## Calculated density of states near the Fermi level, density and lattice parameter c for crystals of space group I4/mmm that contain germanium

We calculated the density of states near the Fermi level, density and lattice parameter c of 10 crystals of space group I4/mmm that contain germanium. The method was AM05. The program was SIESTA. The results are collected in the table below.

```
crystal   DOS within 0.2 eV of the Fermi level (states/eV per atom)  density (g/cm³)   c (Å)
SrPd2Ge2                                                       0.55              7.5  10.140
CaCo2Ge2                                                       0.46              6.4  10.225
CaPd2Ge2                                                       0.51              7.1  10.071
MoGe2                                                          0.25              8.9   8.225
SrNi2Ge2                                                       0.65              6.7  10.148
CaCu2Ge2                                                       0.30              6.1  10.152
LaNi2Ge2                                                       0.80              7.9   9.767
Zn3Ge                                                          0.29              7.5   7.833
SrAg2Ge2                                                       0.30              7.0  10.764
SrCu2Ge2                                                       0.31              6.6  10.178
```

The lattice parameter c is largest for SrAg2Ge2. Its value is 10.764 Å. The lattice parameter c is smallest for Zn3Ge. Its value is 7.833 Å. A pattern appears when we sort by density. As the density becomes higher, the lattice parameter c mostly becomes smaller. Some crystals may break the pattern.

Not every crystal follows this trend. Compare SrAg2Ge2 with CaCu2Ge2. SrAg2Ge2 has the higher density of the two, 7.0 g/cm³ against 6.1 g/cm³. Yet its lattice parameter c is larger, 10.764 Å against 10.152 Å. Take the 4 crystals that contain strontium. Their lattice parameter c averages 10.308 Å. The other crystals average 9.379 Å.